## Point defects in crystals that contain oxygen compared by change in volume per atom and density of states near the Fermi level

Using the unnamed code at the HISS level, we have calculated the change in volume per atom and density of states near the Fermi level of 10 point defects in crystals that contain oxygen, and the table below sets them side by side.

```
crystal   crystal structure                      defect  change in volume (%)  DOS within 0.4 eV of the Fermi level (states/eV per atom)
Sc6In2O               Fm-3m  Si-doped, cell of 36 atoms                 −1.56                                                       0.80
NbO                   Pm-3m                     8.33% W                 −0.64                                                       0.25
Ti2O              CdI2 type   N-doped, cell of 27 atoms                  0.10                                                       0.22
Sr2Cu3O5               Cmmm   S-doped, cell of 40 atoms                  1.25                                                       0.11
Ti2O3                  R-3c                     16.7% F                  1.40                                                       0.20
SrCu2O3                Cmmm                     8.33% F                  1.62                                                       0.22
Ca2CuO3                Immm  In-doped, cell of 30 atoms                  3.44                                                       0.10
Ba2Nb5O9             P4/mmm  Sb-doped, cell of 32 atoms                  3.88                                                       0.14
RuO2                   Pa-3                    12.5% Bi                  6.22                                                       0.18
Sr2RuO4              I4/mmm                    12.5% Cl                 11.65                                                       0.14
```

Of the crystals in the table, Sr2RuO4 with 12.5% Cl has the largest change in volume per atom, 11.65 %, and Si-doped Sc6In2O the smallest, −1.56 %. In most cases, a crystal with a larger change in volume per atom has a lower density of states near the Fermi level, though this should be read as a tendency rather than a strict rule. RuO2 with 12.5% Bi is one case that doesn't fit. Its change in volume per atom of 6.22 % is larger than the 1.25 % of S-doped Sr2Cu3O5. Its density of states near the Fermi level of 0.18 states/eV per atom is higher than the 0.11 states/eV per atom of S-doped Sr2Cu3O5.